The table below lists the energy above the bulk, mean nearest-neighbour distance and band gap of 13 single layers, all calculated with optB86b-vdW in VASP 6.6.1.

```
crystal      energy above the bulk (J/m²)  mean nearest-neighbour distance (Å)  band gap (eV)
SnSe                                  0.6                                 2.72          0.866
WTeS                                  0.5                                 2.53          1.341
TaSe2                                 0.4                                 2.61          0.000
GeSb2Te2Se2                           0.4                                 2.87          0.189
BN                                    0.4                                 1.45          4.240
C                                     0.4                                 1.42          0.000
GeSe2                                 0.4                                 2.59          0.000
HfTeSe                                0.4                                 2.74          0.000
GeBi2Te4                              0.4                                 3.04          1.013
HfS2                                  0.4                                 2.54          1.212
InBiTeSe2                             0.4                                 2.89          0.420
TiSnSe3S                              0.3                                 2.54          0.000
SnS2                                  0.3                                 2.59          1.521
```

In this set of crystals, knowing the band gap tells us little about the mean nearest-neighbour distance. The two show no clear connection. The 7 crystals that contain selenium have a mean band gap of 0.211 eV, the others one of 1.554 eV.